The following table brings together 7 films that contain selenium, with ionisation energy, electron affinity and band gap for each, as calculated with PBEsol+D3 in the program GPAW 26.7.0. These calculations started from structures already relaxed with PBEsol.

| crystal | crystal structure | film | ionisation energy (eV) | electron affinity (eV) | band gap (eV) |
|---|---|---|---|---|---|
| Bi2TeSe(11-20) | R-3m | 4.7 Å | 4.23 | 4.04 | 0.19 |
| Bi2SeO2(101) | I4/mmm | 7.4 Å | 4.57 | 2.94 | 1.63 |
| Cu4SeO(110) | P-43m | 6.6 Å | 4.90 | 4.35 | 0.55 |
| Cd2HgTe2Se(11-20) | P3m1 | 9.0 Å | 5.26 | 4.20 | 1.06 |
| In2SeS(100) | Pmn2_1 | 6.0 Å | 5.30 | 4.65 | 0.66 |
| MgCd3Se2S2(010) | Cm | 10.5 Å | 6.01 | 4.28 | 1.73 |
| MgSe(110) | zinc blende | 12.6 Å | 6.36 | 3.72 | 2.64 |

At one end of the range stands MgSe(110), whose ionisation energy of 6.36 eV is the highest here. At the other end is Bi2TeSe(11-20), with 4.23 eV. As a rule, crystals with a higher ionisation energy here also have a larger band gap, though the pattern is not without exceptions. In2SeS(100) and Bi2SeO2(101) go against the tendency: In2SeS(100) has the higher ionisation energy of the two (5.30 eV against 4.57 eV), while its band gap is smaller (0.66 eV against 1.63 eV).